We calculated the lattice parameter a and density for 11 crystals with the fluorite structure, using vdW-DF-C09 in SIESTA, and collected the results in the table that follows.

<table>
<tr><th>crystal</th><th>a (Å)</th><th>density (g/cm³)</th></tr>
<tr><td>PtSi2</td><td>5.8157</td><td>8.484</td></tr>
<tr><td>PdSi2</td><td>5.8112</td><td>5.503</td></tr>
<tr><td>CaH2</td><td>5.3796</td><td>1.796</td></tr>
<tr><td>CaSi2</td><td>6.5732</td><td>2.251</td></tr>
<tr><td>NiCu2</td><td>5.3962</td><td>7.853</td></tr>
<tr><td>CdF2</td><td>5.4129</td><td>6.300</td></tr>
<tr><td>ZrO2</td><td>5.0773</td><td>6.253</td></tr>
<tr><td>HfO2</td><td>5.0430</td><td>10.901</td></tr>
<tr><td>SnO2</td><td>5.1385</td><td>7.378</td></tr>
<tr><td>NiSi2</td><td>5.4267</td><td>4.774</td></tr>
<tr><td>TiO2</td><td>4.7886</td><td>4.831</td></tr>
</table>

If you try to line up the lattice parameters a against the densities, no clear pattern comes out for these crystals. If you run down the column, CaSi2 has the largest lattice parameter a at 6.5732 Å, and TiO2 has the smallest at 4.7886 Å.